Here are 6 crystals with the antifluorite structure, each with its lattice parameter a and density of states near the Fermi level as calculated using r2SCAN in GPAW.

```
crystal   a (Å)  DOS within 0.2 eV of the Fermi level (states/eV per atom)
Li2Sn    6.5585                                                      0.636
Be2B     4.5868                                                      0.236
Al2Pd    5.9097                                                      0.369
Be2Si    5.2904                                                      0.126
Si2Sn    6.5096                                                      0.542
Hf2Ni    6.1875                                                      1.477
```

As a loose trend, the density of states near the Fermi level is higher in those crystals whose lattice parameter a is larger. The comparison of Li2Sn with Hf2Ni goes against the trend. With 6.5585 Å to 6.1875 Å, Li2Sn has the larger lattice parameter a, but with 0.636 states/eV per atom to 1.477 states/eV per atom, its density of states near the Fermi level is the lower of the two. No crystal in the table has a density of states near the Fermi level above that of Hf2Ni, which comes to 1.477 states/eV per atom, and none falls below that of Be2Si, at 0.126 states/eV per atom.